### Calculated formation energy, mean nearest-neighbour distance, shear modulus and minimum optical phonon frequency of crystals that contain cadmium

Listed below are the formation energy, mean nearest-neighbour distance, shear modulus and minimum optical phonon frequency of 6 crystals that contain cadmium, as calculated with RPBE using SIESTA 5.4.2.

| crystal | formation energy (eV/atom) | mean nearest-neighbour distance (Å) | shear modulus (GPa) | min. optical phonon at Γ (cm⁻¹) |
|---|---|---|---|---|
| MgCd3Se2S2 (P3m1) | -0.84 | 2.6084 | 15 | 31 |
| CdGeN2 (P3m1) | 0.36 | 1.9796 | 37 | 75 |
| TiCdSO2 (P4/mmm) | -1.75 | 2.2117 | 59 | -259 |
| CdHgSeS (P3m1) | -0.46 | 2.6555 | 14 | 28 |
| Mg2Zn3Cd2Se7 (R3m) | -0.84 | 2.5718 | 19 | 24 |
| MgZnCd2O4 (Pm) | -1.58 | 2.0692 | 28 | 60 |

With 59 GPa, TiCdSO2 has the highest shear modulus of all crystals in the table, whereas the shear modulus of CdHgSeS is lowest, at 14 GPa. Where the shear modulus is higher, the mean nearest-neighbour distance is mostly smaller. An exception to this trend is TiCdSO2: its shear modulus is higher than that of CdGeN2 (59 GPa vs 37 GPa), yet its mean nearest-neighbour distance is larger (2.2117 Å vs 1.9796 Å). A mean shear modulus of 16 GPa is obtained for the 3 crystals that contain selenium, compared with 41 GPa for the rest. By convention, imaginary phonon frequencies are reported as negative values in the table. Any such value indicates that the structure is unstable in the form considered.